For 14 crystals of four elements, the formation energy and density were calculated with PBEsol, using VASP, and are collected in the table. No calculation is involved in the mean atomic mass, which is fixed by the formula.

| crystal | structure | formation energy (eV/atom) | density (g/cm³) | mean atomic mass (u) |
|---|---|---|---|---|
| ZnHg3Te2Se2 | Pm | −0.2205 | 7.466 | 135 |
| GaIn2W2C | Amm2 | 0.4224 | 10.951 | 113 |
| Ga2In3Sb3As2 | R3m | −0.0694 | 5.561 | 100 |
| ScTaAlAs | Pmmn | −0.3496 | 7.249 | 82 |
| TaNbSi2Ge2 | Cm | −0.4157 | 8.662 | 79 |
| La2Zn3Ni4Ge3 | P6/mmm | −0.4530 | 8.001 | 77 |
| HfTi2Mo3N6 | P3m1 | −1.1338 | 8.950 | 54 |
| Zr2HfV2N5 | R-3m | −1.6076 | 8.513 | 53 |
| Ni2PtRu2Si10 | R3m | −0.4352 | 6.151 | 53 |
| KHf2AlO6 | P4/mmm | −2.5474 | 6.608 | 52 |
| AlIn3Cu4O8 | P2/m | −1.3821 | 6.151 | 47 |
| LaYSc2O6 | P4/mmm | −3.3081 | 5.361 | 41 |
| LaYSc2O6 | Fm-3m | −3.3067 | 5.357 | 41 |
| Sr2ScVO6 | P4/mmm | −2.9951 | 4.965 | 37 |

Where the mean atomic mass is higher, the density is usually higher too. Not all crystals follow this pattern. For Ga2In3Sb3As2, the mean atomic mass is 100 u and thus higher than the 53 u of Zr2HfV2N5, while the density of Ga2In3Sb3As2 (5.561 g/cm³) is lower than that of Zr2HfV2N5 (8.513 g/cm³). Although its atoms are heavier on average than those of Zr2HfV2N5, Ga2In3Sb3As2 is the less dense crystal. Each atom takes up more room (29.833 Å³ against 10.394 Å³), and density is the mean atomic mass divided by the volume per atom. Another exception is found for ZnHg3Te2Se2 and HfTi2Mo3N6. Although ZnHg3Te2Se2 has the higher mean atomic mass (135 u against 54 u), its density of 7.466 g/cm³ is lower than that of HfTi2Mo3N6 (8.950 g/cm³). ZnHg3Te2Se2 is less dense than HfTi2Mo3N6 although its atoms are heavier. This is explained by the room they take up: the volume per atom is 30.033 Å³ for ZnHg3Te2Se2 against 9.990 Å³ for HfTi2Mo3N6. Since density is mean atomic mass divided by volume per atom, the larger volume outweighs the heavier atoms. Although the mean atomic mass is almost equal for HfTi2Mo3N6 (54 u) and Ni2PtRu2Si10 (53 u), the density differs clearly, at 8.950 g/cm³ against 6.151 g/cm³.